**Crystals that contain oxygen compared by minimum direct gap, longitudinal speed of sound and Poisson's ratio**

Below are 6 crystals that contain oxygen. The minimum direct gap, longitudinal speed of sound and Poisson's ratio shown for them are rSCAN results from VASP 6.6.1.

| crystal | structure | minimum direct gap (eV) | longitudinal speed of sound (km/s) | Poisson's ratio |
|---|---|---|---|---|
| MgO | rock salt | 5.8 | 9.9 | 0.1810 |
| CaO | rock salt | 4.6 | 8.2 | 0.2190 |
| HfPbO3 | cubic perovskite | 2.9 | 5.5 | 0.2763 |
| BaO | rock salt | 2.3 | 4.6 | 0.2897 |
| MgCdO2 | P4/mmm | 2.7 | 6.5 | 0.2910 |
| SnO2 | rutile | 1.7 | 7.1 | 0.2993 |

Put the minimum direct gap next to the Poisson's ratio. Where the minimum direct gap is larger, the Poisson's ratio is mostly lower. MgCdO2 and BaO break the pattern. The minimum direct gap of MgCdO2 is larger: 2.7 eV against 2.3 eV. But its Poisson's ratio is higher: 0.2910 against 0.2897.